For 9 crystals of space group P-42_1m, the table shows maximum atomic spin moments. These are results of r2SCAN calculations run in VASP 6.6.1. Before these calculations, each structure was relaxed using PBE+U. Unlike the other columns, mean atomic mass follows from the formula alone.

```
crystal     max. spin moment of an atom (μB)  mean atomic mass (u)
Ba2MnGe2O7                               4.5                  48.9
Ca2MnGe2O7                               4.5                  32.7
Sr2MnGe2O7                               4.5                  40.6
Rb2V2MnO7                                4.4                  36.6
K2FeAs2O7                                3.6                  33.0
Cd2CoGe2O7                               2.7                  45.1
Sr2MgCr2O7                               1.9                  34.6
La2Zn2CrO7                               1.9                  47.7
Sr2NiSi2O7                               1.6                  33.5
```

Among the crystals, the 4 that contain manganese average 4.5 μB in maximum atomic spin moment. The others average 2.3 μB. The maximum atomic spin moment and the mean atomic mass appear unrelated across this table.